# Crystals of space group P-3m1 and their calculated isotopically pure lattice thermal conductivity at 300 K, electronic permittivity and density

For 6 crystals of space group P-3m1, the table gives the isotopically pure lattice thermal conductivity at 300 K, electronic permittivity and density. These are calculated values, obtained with PBEsol in VASP.

| crystal | lattice thermal conductivity at 300 K, single isotopes (W/(m K)) | electronic relative permittivity | density (g/cm³) |
|---|---|---|---|
| Ca2MgS3 | 11.1 | 5.37 | 2.7 |
| AlGaAg2O4 | 27.5 | 6.09 | 6.8 |
| Al2InN3 | 14.4 | 6.58 | 6.0 |
| BaMg2P2 | 6.0 | 8.60 | 3.4 |
| Mg3P2 | 3.1 | 9.32 | 2.3 |
| Sc2GaN3 | 10.7 | 9.79 | 5.3 |

Of all the crystals in the table, Sc2GaN3 has the highest electronic permittivity, 9.79, and Ca2MgS3 the lowest, 5.37. On the whole, the isotopically pure lattice thermal conductivity at 300 K is lower where the electronic permittivity is higher, although this is a tendency and not a strict rule. AlGaAg2O4 and Ca2MgS3 go against the tendency. Although the electronic permittivity of AlGaAg2O4 is higher (6.09 versus 5.37), its isotopically pure lattice thermal conductivity at 300 K is higher than that of Ca2MgS3 (27.5 W/(m K) versus 11.1 W/(m K)).